# Crystals that contain silver and their calculated volume per atom and bulk modulus

The volume per atom and bulk modulus given below for 8 crystals that contain silver come from calculations with PBEsol in ABINIT 10.8.3.

```
crystal           structure  volume per atom (Å³)  bulk modulus (GPa)
MgAgF3     cubic perovskite                 12.02                87.7
LiMgAgSn              F-43m                 18.38                58.2
Cs2YAgF6              Fm-3m                 19.33                43.3
LuAg              CsCl type                 21.57                84.5
Ag2S                  Pn-3m                 25.34                54.6
Ag4I3Br               Pm-3m                 26.02                48.0
Cs2YAgCl6             Fm-3m                 29.60                28.2
Cs2YAgI6              Fm-3m                 41.91                21.8
```

The highest bulk modulus in the table belongs to MgAgF3, at 87.7 GPa, while Cs2YAgI6 has the lowest, at 21.8 GPa. As a rule, though not in every case, the crystals with a larger volume per atom are those with a lower bulk modulus. Ag2S and Cs2YAgF6 run against this tendency. Although the volume per atom of Ag2S is larger, 25.34 Å³ as against 19.33 Å³, its bulk modulus (54.6 GPa) is higher than that of Cs2YAgF6 (43.3 GPa). The mean bulk modulus is 31.1 GPa among the 3 crystals that contain yttrium and 66.6 GPa among those that do not.